Calculated substitution energy and distance to the site's neighbours of cadmium-doped crystals

The table below lists substitution energy and distance to the site's neighbours for 11 cadmium-doped crystals, all calculated at the PBEsol level with the unnamed code.

```
crystal  crystal structure                      defect  substitution energy (eV)  mean distance to neighbours (Å)
GaInSb2                R3m  Cd-doped, cell of 32 atoms                       0.3                           2.7402
AlRu             CsCl type  Cd-doped, cell of 32 atoms                       0.9                           2.7125
FeCo             CsCl type  Cd-doped, cell of 32 atoms                       1.0                           2.5422
GaAlAs2               P3m1  Cd-doped, cell of 48 atoms                       1.1                           2.5682
FeNi3           Cu3Au type  Cd-doped, cell of 32 atoms                       1.4                           2.5667
Al2Ru               I4/mmm  Cd-doped, cell of 48 atoms                       1.9                           2.8383
W                      bcc  Cd-doped, cell of 32 atoms                       2.1                           2.7943
AlNi             CsCl type  Cd-doped, cell of 32 atoms                       2.5                           2.6298
CoSi2             fluorite  Cd-doped, cell of 48 atoms                       3.8                           2.5793
NbN              NiAs type  Cd-doped, cell of 36 atoms                       4.7                           2.3155
WSi2                I4/mmm  Cd-doped, cell of 48 atoms                       4.8                           2.7098
```

Among these crystals, Cd-doped Al2Ru has the largest distance to the site's neighbours (2.8383 Å) and Cd-doped NbN the smallest (2.3155 Å). Across these crystals, distance to the site's neighbours does not follow substitution energy in any obvious way.

All defects considered here are neutral. Their energies refer to atoms exchanged with the pure elements.